Maximum atomic spin moment and gap between filled and empty levels for a set of point defects in crystals that contain sodium

Calculations with LDA in CP2K were carried out for 8 point defects in crystals that contain sodium, and the resulting maximum atomic spin moment and gap between filled and empty levels are collected in the table. Prior to these calculations, the geometries were relaxed using another method, r2SCAN.

```
crystal    crystal structure                             defect  max. spin moment of an atom (μB)  gap between filled and empty levels (eV)
NaSbO2                  C2/c       Sb vacancy, cell of 31 atoms                             0.145                                       0.0
Na4SeSO8                F222  Na interstitial, cell of 29 atoms                             0.290                                       0.6
NaIO2F2                 Cmcm         Hg-doped, cell of 24 atoms                             0.673                                       0.1
NaCrSe2                 R-3m          I-doped, cell of 28 atoms                             3.553                                       0.0
NaO                    P-62m          P-doped, cell of 36 atoms                             0.704                                       0.0
K2NaAlF6               Fm-3m       Al vacancy, cell of 39 atoms                             0.493                                       1.0
Na2Sb4O11               R-3c       Na vacancy, cell of 33 atoms                             0.144                                       0.0
Na4FeO4                  P-1                           6.25% Mg                             3.894                                       0.3
```

Within this table, maximum atomic spin moment cannot be predicted from gap between filled and empty levels in any evident way.